The values in the table were obtained from PBE calculations in SIESTA 5.4.2 and cover the formation energy, density and mean nearest-neighbour distance of 14 crystals of space group Pm. The column for mean atomic mass was filled in from the formulas, not from the calculations.

```
crystal        formation energy (eV/atom)  density (g/cm³)  mean nearest-neighbour distance (Å)  mean atomic mass (u)
Ti3PtSi4                            −0.59              6.2                               2.4863                    56
ScAlGaInN4                          −0.98              4.9                               1.9840                    39
MgCdCu4Si2Se8                       −0.40              4.8                               2.3992                    67
Ti7NiSi8                            −0.65              4.4                               2.4694                    39
Cu4AgIr                              0.12             11.5                               2.5791                    92
Ti4Ni2PdPtSi4                       −0.89              7.1                               2.4392                    60
Ni2Pt2SiGe3                         −0.40             10.4                               2.4196                    94
Co2Ag2Si3Ge                         −0.05              6.8                               2.3758                    61
Al2GaInN4                           −0.88              5.0                               1.9422                    37
Pt2Te2SeS                           −0.31              9.2                               2.5709                   126
Ti4AlSiC2                           −0.65              4.2                               2.1841                    34
Al4CoNi3                            −0.51              5.8                               2.4373                    43
Ta2WMoP4                            −0.66             10.3                               2.4786                    96
ZrHfNi2Si4                          −0.60              7.2                               2.4716                    62
```

A higher mean atomic mass tended to go with a higher density in this set. The tendency did not hold for MgCdCu4Si2Se8 and Ti3PtSi4. Although the mean atomic mass of MgCdCu4Si2Se8 was higher (67 u, compared with 56 u), its density came out lower (4.8 g/cm³, compared with 6.2 g/cm³). The lower density of MgCdCu4Si2Se8 came from its larger volume per atom. This was 23.10 Å³, compared with 15.05 Å³ for Ti3PtSi4, and it outweighed the heavier atoms of MgCdCu4Si2Se8. The 4 crystals that contain aluminium had a mean density of 5.0 g/cm³, against 7.8 g/cm³ for the remaining crystals. Cu4AgIr gave the highest density of all the crystals listed (11.5 g/cm³), and Ti4AlSiC2 gave the lowest density (4.2 g/cm³).

These calculations did not show whether all of these crystals can be made, and some of them exist only on paper.